Computed lattice parameter a and lattice parameter b for crystals of space group Pmmm that contain palladium

The following table gives lattice parameter a and lattice parameter b for 7 crystals of space group Pmmm that contain palladium. The values were obtained with LDA, as implemented in SIESTA 5.4.2.

| crystal | a (Å) | b (Å) |
|---|---|---|
| VPdPt | 2.6856 | 3.74 |
| NiPdPtRu | 3.7315 | 3.74 |
| CuAuPd4Sn2 | 3.9299 | 3.92 |
| NiCuPdSn | 3.6953 | 3.73 |
| Co3PdSi8 | 3.7704 | 5.50 |
| CoNiPd2 | 2.6184 | 3.57 |
| ZrTi2PdSi4 | 3.7656 | 4.23 |

The lattice parameter a ranges from 2.6184 Å for CoNiPd2 to 3.9299 Å for CuAuPd4Sn2. Crystals with a larger lattice parameter b mostly have a larger lattice parameter a as well. VPdPt does not follow this tendency: its lattice parameter b is larger than that of NiCuPdSn (3.74 Å compared with 3.73 Å), yet its lattice parameter a is smaller (2.6856 Å compared with 3.6953 Å). The lattice parameter b hardly distinguishes VPdPt from NiCuPdSn, at 3.74 Å and 3.73 Å. The lattice parameter a, at 2.6856 Å and 3.6953 Å, does.